# Calculated maximum shift of a host atom and outward shift of the neighbours of point defects in crystals that contain gallium

The table lists the maximum shift of a host atom and outward shift of the neighbours of 6 point defects in crystals that contain gallium, calculated with PBE+D3(BJ) in CP2K.

<table>
<tr><th>crystal</th><th>crystal structure</th><th>defect</th><th>max. shift of a host atom (Å)</th><th>mean outward shift of neighbours (Å)</th></tr>
<tr><td>GaInAsN</td><td>P3m1</td><td>In-on-Ga antisite, cell of 36 atoms</td><td>0.214</td><td>0.2</td></tr>
<tr><td>Al2Ga2BP5</td><td>R3m</td><td>P-on-Ga antisite (site 2 of 2), cell of 30 atoms</td><td>0.195</td><td>0.0</td></tr>
<tr><td>Ga5SbAs4</td><td>Cm</td><td>As-on-Ga antisite (site 5 of 5), cell of 30 atoms</td><td>0.145</td><td>0.1</td></tr>
<tr><td>Ga2In2As3P</td><td>Fmm2</td><td>Ga-on-In antisite, −1% biaxial strain in the (010) plane, cell of 32 atoms</td><td>0.143</td><td>−0.1</td></tr>
<tr><td>Al3Ga3As2P4</td><td>Pmm2</td><td>As-on-Al antisite (site 1 of 3), cell of 24 atoms</td><td>0.134</td><td>0.1</td></tr>
<tr><td>GaIn2SbAs2</td><td>P3m1</td><td>As-on-Ga antisite, cell of 24 atoms</td><td>0.114</td><td>0.1</td></tr>
</table>

Sorting the crystals by outward shift of the neighbours leaves the maximum shift of a host atom without any clear order, so the two appear unrelated in this set.